I calculated the volume per atom, band gap, static permittivity and electronic permittivity of 7 crystals that contain yttrium with LDA in the unnamed code, and the table below lists the results.

<table>
<tr><th>crystal</th><th>structure</th><th>volume per atom (Å³)</th><th>band gap (eV)</th><th>static relative permittivity</th><th>electronic relative permittivity</th></tr>
<tr><td>Y2O3</td><td>P-3m1</td><td>12.9</td><td>4.1</td><td>18.0</td><td>4.5</td></tr>
<tr><td>Y2ScGaN4</td><td>R-3m</td><td>12.0</td><td>0.4</td><td>54.9</td><td>10.4</td></tr>
<tr><td>YScV2O8</td><td>I-4</td><td>10.6</td><td>2.5</td><td>20.1</td><td>5.7</td></tr>
<tr><td>YVO4</td><td>I4_1/a</td><td>11.3</td><td>2.8</td><td>15.7</td><td>5.1</td></tr>
<tr><td>NaYAsBr</td><td>R3m</td><td>25.3</td><td>1.9</td><td>14.3</td><td>6.8</td></tr>
<tr><td>Y2Se3</td><td>P-3m1</td><td>25.0</td><td>0.9</td><td>21.8</td><td>9.3</td></tr>
<tr><td>Y2ScInN4</td><td>R-3m</td><td>12.7</td><td>0.7</td><td>51.1</td><td>9.9</td></tr>
</table>

Y2O3 has the largest band gap in the table (4.1 eV), and Y2ScGaN4 has the smallest band gap (0.4 eV). Ordering the table by the electronic permittivity orders it by the band gap in reverse, row for row. Averaged over the 3 crystals that contain oxygen, the band gap is 3.1 eV. For the rest it is 1.0 eV.

Keep in mind that LDA band gaps generally come out below the measured ones. A caveat: calculations of this kind don't show which of these crystals can be made, and a few exist only in theory.